## Calculated distance to the site's neighbours and change in volume per atom of point defects in crystals that contain zirconium

For each of 12 point defects in crystals that contain zirconium, the workflow calculated the distance to the site's neighbours and change in volume per atom with LDA, using VASP. The results are collected in the following table.

```
crystal	crystal structure	defect	mean distance to neighbours (Å)	change in volume (%)
BaZrAg2Sb4	P4mm	Sc-doped, cell of 32 atoms	3.18	0.1
ZrHfAl	Ima2	25% W	3.15	-3.9
ZrTiN2	R-3m	14.3% Pb	2.41	3.1
Zr2Ni	I4/mcm	25% Cu, +1.2% biaxial strain in the (001) plane	2.70	0.1
Zr5Hf3N8	P-6m2	16.7% Ti	2.18	-1.0
ZrSn2SeS5	P3m1	20% As	2.80	0.8
ZrS	P4/nmm	Te-doped, cell of 32 atoms	2.82	2.5
CaZrO3	P3m1	Lu-doped, +2% biaxial strain in the (0001) plane, cell of 30 atoms	2.14	0.7
Zr2HfN3	P-3m1	8.33% F	2.39	1.0
ZrO2	P2_1/c	Y-doped, cell of 24 atoms	2.25	2.5
Zr3Ag3Sn2	P4mm	25% Al	2.93	-1.8
BaZrO3	cubic perovskite	Sn-doped, cell of 40 atoms	2.07	-0.5
```

No clear connection between the distance to the site's neighbours and the change in volume per atom can be seen in these results. Of the crystals in the table, ZrTiN2 with 14.3% Pb has the largest change in volume per atom, at 3.1 %, and ZrHfAl with 25% W the smallest change in volume per atom, at -3.9 %. The comparison of Sc-doped BaZrAg2Sb4 with ZrHfAl with 25% W shows that nearly equal distance to the site's neighbours (3.18 Å against 3.15 Å) can come with a clearly different change in volume per atom (0.1 % against -3.9 %). Averaged over the 3 crystals that contain hafnium, the change in volume per atom is -1.3 %. For the rest of the table the mean is 0.8 %.